We report the minimum optical phonon frequency, bulk modulus and Poisson's ratio of 12 crystals of space group Cmmm. The values were obtained from PET-MAD-S 1.6 calculations in UPET 0.3.1.

```
crystal   min. optical phonon at Γ (cm⁻¹)  bulk modulus (GPa)  Poisson's ratio
Ti3CN2                                198                 252           0.2275
V4C3                                  163                 232           0.2325
Sc7InN8                               132                 194           0.1902
NbMo3                                  97                 165           0.2828
V5Al                                  145                 153           0.3343
TiAl6Mo                               149                 112           0.1611
Al7Ru                                 114                 101           0.2680
Mo2P3F3                              -165                  99           0.3098
YSc2F9                                -26                  89           0.3199
LuSc2F9                                13                  89           0.3140
InAg2Sn                                43                  60           0.3952
Li3SbTe4                               39                  36           0.2656
```

The bulk modulus is highest for Ti3CN2 and lowest for Li3SbTe4. On the whole, the minimum optical phonon frequency and the bulk modulus rise together, with a higher minimum optical phonon frequency mostly matching a higher bulk modulus. A departure from this pattern appears for InAg2Sn and Mo2P3F3. The minimum optical phonon frequency is higher for InAg2Sn (43 cm⁻¹) than for Mo2P3F3 (-165 cm⁻¹), yet the bulk modulus is lower for InAg2Sn (60 GPa) than for Mo2P3F3 (99 GPa). In the table, imaginary phonon frequencies are listed as negative values. Their presence means that the structure is unstable in the given arrangement.